Minimum direct gap, electron affinity and ionisation energy for films that contain aluminium

The table below covers 14 films that contain aluminium. For each one it gives the minimum direct gap, electron affinity and ionisation energy as I computed them with HSEsol in VASP. The crystal structures come from a prior PBEsol relaxation.

```
crystal                crystal structure                    film  minimum direct gap (eV)  electron affinity (eV)  ionisation energy (eV)
Al2O3(0001)                         R-3c                   6.5 Å                    6.814                   1.646                     8.4
TaAlO4(001)                            –  10 Å, O at the surface                    4.485                   3.521                     8.0
ScAl2Ga3N6(10-10)                   P31m                  14.5 Å                    3.582                   3.217                     6.8
Al3InN4(11-20)                      P3m1                   8.0 Å                    2.509                   3.606                     6.1
Sc5Al5In10As4N16(010)                  –  8 Å, As at the surface                    1.897                   4.229                     6.1
AlIn2AsP2(11-20)                    P3m1                   4.1 Å                    2.685                   3.468                     6.0
Al2AsP(100)                       Pmn2_1                   5.9 Å                    0.986                   5.049                     6.0
Al2PN(11-20)                        P3m1                   5.2 Å                    2.440                   3.661                     5.9
GaAlAs2(11-20)                      P3m1                  10.0 Å                    2.254                   3.812                     5.7
Al2SbP(11-20)                       P3m1                   8.2 Å                    1.837                   3.727                     5.6
Al2CO(11-20)                         R3m                   9.7 Å                    0.903                   4.541                     5.4
AlGa3InAs5(010)                     Imm2                   8.1 Å                    1.786                   3.862                     5.4
AlSb(110)                    zinc blende                   6.5 Å                    0.865                   5.029                     5.3
Y2ScAlN4(010)                       C2/m                   4.9 Å                    1.351                   2.362                     3.7
```

Al2O3(0001) has the highest ionisation energy in the table at 8.4 eV, and Y2ScAlN4(010) has the lowest ionisation energy at 3.7 eV. Crystals with a larger minimum direct gap mostly have a higher ionisation energy as well, though not in every case. I'd point to Al2SbP(11-20) and Al2AsP(100) as one exception. The minimum direct gap is 1.837 eV for Al2SbP(11-20) and 0.986 eV for Al2AsP(100), while the ionisation energy is 5.6 eV for Al2SbP(11-20) and 6.0 eV for Al2AsP(100), so the ionisation energy of Al2SbP(11-20) is lower despite its larger minimum direct gap. The mean ionisation energy is 7.3 eV among the 3 crystals that contain oxygen, against 5.7 eV among those that don't.